The table lists the maximum atomic spin moment and gap between filled and empty levels of 7 point defects in crystals that contain zirconium. All values were calculated with r2SCAN in VASP 6.6.1.

| crystal | crystal structure | defect | max. spin moment of an atom (μB) | gap between filled and empty levels (eV) |
|---|---|---|---|---|
| ZrHfTi2O8 | P2 | Ta-doped, cell of 24 atoms | 0.38 | 0.000 |
| ZrBN2Cl | I-4m2 | O-doped, cell of 25 atoms | 0.28 | 0.000 |
| Ba2ZrTiO6 | Pmm2 | In-doped, cell of 40 atoms | 0.12 | 0.000 |
| ZrO2 | P4_2/nmc | 6.25% Ag | 0.30 | 0.478 |
| Cs2ZrI3Br3 | R3m | Zr vacancy, cell of 35 atoms | 0.65 | 0.654 |
| Zr3Hf3N4O6 | Cm | 16.7% V | 1.03 | 0.902 |
| Ba2ZrPbO6 | I4/m | 8.33% N | 0.59 | 0.930 |

In this table, the maximum atomic spin moment tends to be larger where the gap between filled and empty levels is larger. Compare ZrO2 with 6.25% Ag with Ta-doped ZrHfTi2O8. The gap between filled and empty levels of ZrO2 with 6.25% Ag is larger, at 0.478 eV versus 0.000 eV. Its maximum atomic spin moment, at 0.30 μB versus 0.38 μB, is smaller all the same.